## Calculated density of states near the Fermi level, mean nearest-neighbour distance and maximum zone-centre phonon frequency without LO shift of crystals that contain sulfur

For 6 crystals that contain sulfur, I calculated the density of states near the Fermi level, mean nearest-neighbour distance and maximum zone-centre phonon frequency without LO shift with rVV10 in the unnamed code. The results are in the table below.

| crystal | DOS within 0.2 eV of the Fermi level (states/eV per atom) | mean nearest-neighbour distance (Å) | max. phonon at Γ, no LO shift (cm⁻¹) |
|---|---|---|---|
| ZrVS4 (P-3m1) | 0.355 | 2.4964 | 355.7 |
| VSnS4 (P-3m1) | 0.403 | 2.5084 | 356.0 |
| WS2 (P6_3mc) | 0.405 | 2.4530 | 364.8 |
| MoS2 (P6_3mc) | 0.440 | 2.4516 | 382.6 |
| TiVS4 (P-3m1) | 0.323 | 2.4136 | 384.4 |
| VS2 (P6_3mc) | 0.577 | 2.3733 | 413.2 |

The highest maximum zone-centre phonon frequency without LO shift belongs to VS2 (413.2 cm⁻¹), and the lowest maximum zone-centre phonon frequency without LO shift to ZrVS4 (355.7 cm⁻¹). The mean nearest-neighbour distance and the maximum zone-centre phonon frequency without LO shift tend to move in opposite directions: crystals with a larger mean nearest-neighbour distance mostly show a lower maximum zone-centre phonon frequency without LO shift. This does not hold for VSnS4 and ZrVS4. The mean nearest-neighbour distance of VSnS4 is larger, at 2.5084 Å against 2.4964 Å, but its maximum zone-centre phonon frequency without LO shift is higher, at 356.0 cm⁻¹ against 355.7 cm⁻¹.